The table below lists the change in volume per atom and distance to the site's neighbours of 7 point defects in crystals that contain boron, all calculated with PET-OMat-S in UPET 0.3.1.

```
crystal   crystal structure                      defect  change in volume (%)  mean distance to neighbours (Å)
V5SiB2               I4/mcm                      25% Cl                   3.1                             2.30
Re7B3                P6_3mc                     7.14% W                   0.4                             2.28
ZrTaB2                 R-3m                    7.14% Cl                   2.0                             2.53
B2PN                  P-4m2                       25% S                  -0.4                             1.93
BAsO4                   I-4   P-doped, cell of 30 atoms                  -1.7                             1.55
Ru2B3              P6_3/mmc  Fe-doped, cell of 40 atoms                  -1.0                             2.13
Fe2Ni2B3               C2/c                     8.33% P                   2.5                             2.26
```

Of all the crystals listed, ZrTaB2 with 7.14% Cl has the largest distance to the site's neighbours (2.53 Å) and P-doped BAsO4 the smallest (1.55 Å). There is a general tendency for the change in volume per atom to be larger where the distance to the site's neighbours is larger.

Re7B3 with 7.14% W and Fe2Ni2B3 with 8.33% P go against this tendency: with a distance to the site's neighbours of 2.28 Å, Re7B3 with 7.14% W exceeds Fe2Ni2B3 with 8.33% P (2.26 Å) in this respect, yet its change in volume per atom, 0.4 %, is smaller than that of Fe2Ni2B3 with 8.33% P, 2.5 %. V5SiB2 with 25% Cl and Re7B3 with 7.14% W differ little in distance to the site's neighbours, at 2.30 Å and 2.28 Å, but clearly in change in volume per atom, at 3.1 % and 0.4 %.